Crystals that contain arsenic: estimated Vickers hardness and elastic constant C11

The following table contains the estimated Vickers hardness and elastic constant C11 of 10 crystals that contain arsenic. All values are calculated, using r2SCAN in the unnamed plane-wave code.

```
crystal      structure  estimated Vickers hardness (GPa)  C11 (GPa)
Ga2InAs2N         P3m1                               2.2      86.94
GaIn5As6          P31m                               4.6     104.03
GaIn2As2P         P3m1                               5.1     113.23
Al2SbAs           P3m1                               5.5     116.19
Al2InAs2P         P3m1                               6.1     135.06
Ga3SbAs2         I-4m2                               6.3     128.17
Al6SbAs5          P3m1                               6.4     134.92
Ga4SbAs2P         P3m1                               6.5     129.27
AlAs          wurtzite                               6.6     140.20
GaAs       zinc blende                               7.2     117.03
```

A higher estimated Vickers hardness generally goes together with a higher elastic constant C11 in this table. The tendency does not hold for GaAs and Al2InAs2P. Although the estimated Vickers hardness of GaAs is higher (7.2 GPa, compared with 6.1 GPa), its elastic constant C11 of 117.03 GPa is lower than the 135.06 GPa of Al2InAs2P.